For 7 crystals that contain germanium, we calculated the maximum zone-centre phonon frequency without LO shift, formation energy, band gap and minimum optical phonon frequency with revPBE in SIESTA, and the results are collected in the table below.

| crystal | max. phonon at Γ, no LO shift (cm⁻¹) | formation energy (eV/atom) | band gap (eV) | min. optical phonon at Γ (cm⁻¹) |
|---|---|---|---|---|
| SiGeO4 (Cmmm) | 833 | −1.81 | 2.128 | 156.3 |
| Ge3N4 (P6_3/m) | 849 | 0.09 | 1.493 | 88.2 |
| ZrGeN2 (R-3m) | 527 | −0.62 | 0.192 | −151.3 |
| TiVGe4 (F222) | 296 | −0.22 | 0.000 | 63.0 |
| GeSnO4 (Cmmm) | 725 | −1.37 | 0.000 | 68.3 |
| ZnGeN2 (P3m1) | 726 | 0.00 | 0.000 | 115.6 |
| Ge3C (P-4m2) | 534 | 0.58 | 0.000 | 103.8 |

Crystals with a higher maximum zone-centre phonon frequency without LO shift tend to have a higher minimum optical phonon frequency as well. Exceptions do occur. Ge3N4 has a higher maximum zone-centre phonon frequency without LO shift than ZnGeN2 (849 cm⁻¹ against 726 cm⁻¹), yet its minimum optical phonon frequency is lower (88.2 cm⁻¹ against 115.6 cm⁻¹). The maximum zone-centre phonon frequency without LO shift hardly distinguishes ZrGeN2 (527 cm⁻¹) from Ge3C (534 cm⁻¹), but the minimum optical phonon frequency does, at −151.3 cm⁻¹ and 103.8 cm⁻¹. At 156.3 cm⁻¹, the minimum optical phonon frequency of SiGeO4 is the highest in the table. That of ZrGeN2, −151.3 cm⁻¹, is the lowest.

As is customary, imaginary phonon frequencies are reported in the table as negative numbers, and any such value signals that the structure is not stable in this form.